# Films with (100) faces: calculated mean nearest-neighbour distance, surface energy and work function

The mean nearest-neighbour distance, surface energy and work function of 8 films with (100) faces were calculated with LDA, using Quantum ESPRESSO, and are collected in the table.

| crystal | crystal structure | film | mean nearest-neighbour distance (Å) | surface energy (J/m²) | work function (eV) |
|---|---|---|---|---|---|
| WO2(100) | rutile | 7.4 Å | 1.93 | 2.204 | 6.318 |
| Ta5VC6(100) | C2/m | 19.8 Å | 2.13 | 1.722 | 3.974 |
| CrCoAs(100) | P4/nmm | 3.5 Å | 2.26 | 1.997 | 4.999 |
| IrSbS(100) | Pmn2_1 | 9.6 Å | 2.36 | 1.732 | 5.295 |
| Sc2SeS2(100) | I-4m2 | 9.4 Å | 2.47 | 0.871 | 5.456 |
| SrAlAg2Sb(100) | I4mm | 6.7 Å | 2.70 | 0.954 | 3.764 |
| Au(100) | I4/mmm | 15.2 Å | 2.79 | 1.578 | 5.309 |
| YAg2(100) | I4/mmm | 3.6 Å | 2.81 | 1.512 | 3.651 |

Across the table, surface energy and mean nearest-neighbour distance tend to run in opposite directions: crystals with a higher surface energy mostly have a smaller mean nearest-neighbour distance. Comparing Au(100) with Sc2SeS2(100) gives a counterexample. The surface energy of Au(100) (1.578 J/m²) exceeds that of Sc2SeS2(100) (0.871 J/m²), while the mean nearest-neighbour distance of Au(100) (2.79 Å) is larger than that of Sc2SeS2(100) (2.47 Å). The smallest mean nearest-neighbour distance in the table is that of WO2(100) (1.93 Å), and the largest mean nearest-neighbour distance is that of YAg2(100) (2.81 Å).